Films with (110) faces compared by mean nearest-neighbour distance and surface energy

Calculated values only: mean nearest-neighbour distance and surface energy of 9 films with (110) faces, obtained with UPET at the PET-MAD-S 1.6 level.

| crystal | crystal structure | film | mean nearest-neighbour distance (Å) | surface energy (J/m²) |
|---|---|---|---|---|
| LaBi2(110) | Cmce | 4.6 Å | 3.09 | 0.400 |
| Ca2AuBi(110) | Heusler | 5.3 Å | 3.05 | 0.574 |
| LaAu(110) | CsCl type | 10.5 Å | 3.09 | 0.771 |
| NiPtSi2(110) | P4mm | 6.9 Å | 2.35 | 0.825 |
| AlAs(110) | zinc blende | 12.0 Å | 2.44 | 0.833 |
| WAs2(110) | C2/m | 9.3 Å | 2.54 | 1.215 |
| Sc2CN(110) | P4/mmm | 4.6 Å | 2.20 | 1.451 |
| BAs(110) | zinc blende | 20.4 Å | 2.05 | 1.605 |
| TiSiGe(110) | F222 | 4.2 Å | 2.48 | 1.804 |

A higher surface energy tends to come with a smaller mean nearest-neighbour distance in this set. WAs2(110) and NiPtSi2(110) go against this: WAs2(110) has the higher surface energy (1.215 J/m² against 0.825 J/m²), yet its mean nearest-neighbour distance is larger, 2.54 Å against 2.35 Å.